The table below collects the mean nearest-neighbour distance, density and formation energy for 10 crystals of space group P2_1/c that contain sulfur, computed with PBEsol in GPAW 26.7.0. As for the mean atomic mass, that's read straight off the formula rather than computed.

| crystal | mean nearest-neighbour distance (Å) | mean atomic mass (u) | density (g/cm³) | formation energy (eV/atom) |
|---|---|---|---|---|
| RbBS3 | 2.1997 | 38 | 2.78 | −0.769 |
| MnRhS4 | 2.2368 | 48 | 5.72 | −0.692 |
| FeAsS | 2.2309 | 54 | 6.45 | −0.597 |
| NiSeS | 2.2852 | 57 | 6.08 | −0.307 |
| MnIrS4 | 2.2366 | 63 | 7.51 | −0.664 |
| PdSeS | 2.2826 | 72 | 6.11 | −0.292 |
| TaSN | 2.2044 | 76 | 9.46 | −0.979 |
| BaSnS2 | 2.6919 | 80 | 4.71 | −1.341 |
| Sn2SeS | 2.6699 | 87 | 5.87 | −0.471 |
| PtSeS | 2.3029 | 102 | 7.95 | −0.291 |

If we look down the mean nearest-neighbour distance column, BaSnS2 has the largest mean nearest-neighbour distance, 2.6919 Å, while RbBS3 has the smallest mean nearest-neighbour distance, 2.1997 Å. There's a trend here: go to a larger mean nearest-neighbour distance and the mean atomic mass tends to be higher too. Take MnRhS4 and TaSN, though. The mean nearest-neighbour distance of MnRhS4 is larger, 2.2368 Å to 2.2044 Å, but its mean atomic mass, at 48 u, is lower than the 76 u of TaSN. For NiSeS 2.2852 Å, PdSeS 2.2826 Å, PtSeS 2.3029 Å, where one element steps down a group, the mean nearest-neighbour distance does not rise or fall consistently from one crystal to the next.